Calculated surface energy and mean nearest-neighbour distance of films with (11-20) faces

Listed below are surface energy and mean nearest-neighbour distance for 10 films with (11-20) faces. None of the values is measured, since all come from SevenNet-l3i5 calculations in SevenNet.

| crystal | crystal structure | film | surface energy (J/m²) | mean nearest-neighbour distance (Å) |
|---|---|---|---|---|
| FePd(11-20) | R-3m | 5.4 Å | 1.59 | 2.463 |
| Ga2PN(11-20) | R3m | 3.6 Å | 0.27 | 1.968 |
| Hf3TiC4(11-20) | R-3m | 6.4 Å | 3.06 | 2.144 |
| PtTe(11-20) | R-3m | 7.9 Å | 0.66 | 2.605 |
| NbB2(11-20) | P6/mmm | 7.7 Å | 2.00 | 1.979 |
| In5BiSb4(11-20) | R3m | 4.6 Å | 0.25 | 2.849 |
| TaInSe2(11-20) | P-6m2 | 8.5 Å | 0.71 | 2.667 |
| Al5AsP4(11-20) | R3m | 3.9 Å | 0.71 | 2.336 |
| BaGaCu2(11-20) | R-3m | 6.5 Å | 0.64 | 2.666 |
| AlGaAsN(11-20) | P3m1 | 7.2 Å | 0.14 | 2.004 |

The mean nearest-neighbour distance varies without a clear dependence on the surface energy. In5BiSb4(11-20) shows the largest mean nearest-neighbour distance in the table, with 2.849 Å. Ga2PN(11-20) lies at the other end, with 1.968 Å.